For 8 crystals of space group P3m1 that contain chlorine we tabulate the band gaps. These are computed results, obtained with r2SCAN+rVV10 using VASP. The crystal structures had been relaxed beforehand with a different method, PBE+D3(BJ). The column of mean atomic masses needs no calculation, since it comes straight from the formula.

| crystal | band gap (eV) | mean atomic mass (u) |
|---|---|---|
| Li4I3Cl | 4.91 | 55.49 |
| Li2CuBr2Cl | 2.71 | 45.45 |
| Na2CuBr2Cl | 2.05 | 50.80 |
| Ag4I3Cl | 1.42 | 105.95 |
| AuSbPCl | 0.00 | 96.29 |
| NbSbAs2Cl2 | 0.00 | 72.57 |
| AuSbAsCl | 0.00 | 107.28 |
| ZnCdAsCl | 0.00 | 72.04 |

Averaged over the 3 crystals that contain arsenic, the band gap is 0.00 eV. For the remaining crystals it is 2.22 eV. There is a tendency, rather than a strict rule, for a larger band gap to accompany a lower mean atomic mass. One case running against this is Ag4I3Cl, whose band gap (1.42 eV) exceeds that of ZnCdAsCl (0.00 eV) while its mean atomic mass (105.95 u) is higher than that of ZnCdAsCl (72.04 u).